This table covers 10 crystals that contain germanium. For each it gives volume per atom, minimum direct gap and effective electron mass, as calculated with r2SCAN+rVV10 using VASP.

```
crystal,structure,volume per atom (Å³),minimum direct gap (eV),electron mass (mₑ)
Ge3N4,I-43d,11.4,2.3,0.2
ZrHfGe2O8,I-4m2,11.7,4.8,0.5
ZrGeO3,I4/m,15.4,2.1,0.4
GeH,P-3m1,17.0,1.3,0.1
Mg2Ge,antifluorite,21.3,1.7,0.2
Ge7SnSe8,Cm,24.2,1.0,0.2
Ge4TeSe3,Pm,24.8,1.0,0.3
GeBi2Sb2Se7,P3m1,27.1,0.4,0.2
Sc2GeTe4,I-4m2,28.8,0.5,0.4
La2GeI2,R-3m,37.7,0.6,0.4
```

The minimum direct gap is largest for ZrHfGe2O8 (4.8 eV) and smallest for GeBi2Sb2Se7 (0.4 eV). Crystals with a larger minimum direct gap mostly have a smaller volume per atom. Not every pair fits. For La2GeI2 the minimum direct gap is 0.6 eV, for GeBi2Sb2Se7 it is 0.4 eV, so La2GeI2 has the larger minimum direct gap. Its volume per atom, 37.7 Å³, is still larger than that of GeBi2Sb2Se7, 27.1 Å³.